The following table reports calculated outward shift of the neighbours and maximum shift of a host atom for 9 point defects in crystals that contain germanium, obtained with Tersoff in LAMMPS.

| crystal | crystal structure | defect | mean outward shift of neighbours (Å) | max. shift of a host atom (Å) |
|---|---|---|---|---|
| SiGe5 | Imm2 | Ge vacancy (next to 3 Ge and 1 Si), cell of 29 atoms | 0.13 | 0.2 |
| SiGe15 | P3m1 | Si-on-Ge antisite (site 4 of 15), cell of 48 atoms | −0.03 | 0.0 |
| SiGe | Imm2 | Si vacancy (site 5 of 5), cell of 31 atoms | 0.15 | 0.2 |
| Si9Ge | R3m | Si vacancy (site 5 of 9), cell of 39 atoms | 0.17 | 0.2 |
| Si5Ge7 | Pm | Ge vacancy (site 5 of 7), cell of 23 atoms | 0.14 | 0.3 |
| Si4Ge3 | Cm | Ge-on-Si antisite (site 4 of 8), cell of 28 atoms | 0.03 | 0.0 |
| SiGe3 | P3m1 | Si-on-Ge antisite (next to 3 Ge and 1 Si), cell of 36 atoms | −0.03 | 0.0 |
| SiGe13 | R3m | Ge vacancy (site 4 of 13), cell of 41 atoms | 0.13 | 0.2 |
| Si3Ge5 | Cm | Ge-on-Si antisite (site 2 of 3), cell of 32 atoms | 0.03 | 0.0 |

For the majority of entries, a crystal whose maximum shift of a host atom is larger than that of another also has a larger outward shift of the neighbours. This trend is not without exceptions. The Ge vacancy in Si5Ge7 has a larger maximum shift of a host atom than the Si vacancy in Si9Ge (0.3 Å against 0.2 Å), yet its outward shift of the neighbours is smaller (0.14 Å against 0.17 Å).